This table collects calculated lattice parameter a and net spin moment per atom for 9 crystals of space group I-42m. The method throughout is PBE, and the program is the unnamed code. Unlike the other columns, the mean atomic mass was not calculated but simply taken from the formula.

```
crystal,a (Å),mean atomic mass (u),net moment per atom (μB)
YTiAl2O6,5.161,28.67,0.10
Li4VMnCo2P4,5.258,31.28,0.18
SrRu2PbO6,5.568,59.30,0.35
BaSrRu2O6,5.633,52.31,0.37
Be3CoO4,4.051,18.75,0.38
SrCaRu2O6,5.489,42.58,0.38
AlFe6AsN2,5.189,46.50,0.45
AlFe6PN2,5.138,42.10,0.47
FeCu2GeS4,5.332,47.98,0.49
```

Sorting the table by the mean atomic mass leaves the net spin moment per atom without any clear pattern. The net spin moment per atom ranges from 0.10 μB for YTiAl2O6 to 0.49 μB for FeCu2GeS4.